## Band gap and effective hole mass of crystals that contain indium

The table gives calculated values of the band gap and effective hole mass for 7 crystals that contain indium. The calculations were done in VASP 6.6.1 with PBE+rVV10L. A separate method, PBE+D3(BJ), was used to relax the crystal structures before these calculations were made.

| crystal | band gap (eV) | hole mass (mₑ) |
|---|---|---|
| AlGa3In4Se4S4 (Pm) | 0.745 | 0.3 |
| AlGaIn2Se2S2 (Pm) | 0.962 | 0.3 |
| Al3GaIn4Se4S4 (Pm) | 1.045 | 0.3 |
| GaIn3Se3S (P3m1) | 0.396 | 0.1 |
| GaInS2 (P-6m2) | 1.005 | 0.3 |
| Ga3InSe4 (P3m1) | 0.495 | 0.2 |
| AlInSeS (Pm) | 1.153 | 0.3 |

The band gap ranges from 0.396 eV for GaIn3Se3S up to 1.153 eV for AlInSeS. As a rough trend, the effective hole mass is larger for crystals whose band gap is larger. Taking only the 4 crystals that contain aluminium, the mean band gap comes out as 0.976 eV, compared with 0.632 eV for the remaining ones.